For 6 crystals of space group P4_2/mnm, we collect here the mean nearest-neighbour distance, band gap and lattice parameter c as calculated with PW91 using Quantum ESPRESSO.

\begin{tabular}{lrrr}
\hline
crystal & mean nearest-neighbour distance (Å) & band gap (eV) & c (Å) \\
\hline
SiO2 & 1.7742 & 5.126 & 2.691 \\
HfO2 & 2.1023 & 3.974 & 3.238 \\
TiO2 & 1.9580 & 1.850 & 2.964 \\
GeO2 & 1.8993 & 1.252 & 2.905 \\
ZnO & 1.9627 & 0.791 & 3.278 \\
SnO2 & 2.0888 & 0.690 & 3.238 \\
\hline
\end{tabular}

The mean nearest-neighbour distance spans from 1.7742 Å for SiO2 up to 2.1023 Å for HfO2. The lattice parameter c and the mean nearest-neighbour distance tend to rise together, with a larger lattice parameter c generally accompanied by a larger mean nearest-neighbour distance. Still, there are departures from the trend, such as ZnO and HfO2. Here ZnO has the larger lattice parameter c, at 3.278 Å against 3.238 Å, while its mean nearest-neighbour distance is smaller, at 1.9627 Å against 2.1023 Å. When a single element is replaced by the next heavier member of its group, the mean nearest-neighbour distance increases each time (SiO2 1.7742 Å, GeO2 1.8993 Å, SnO2 2.0888 Å).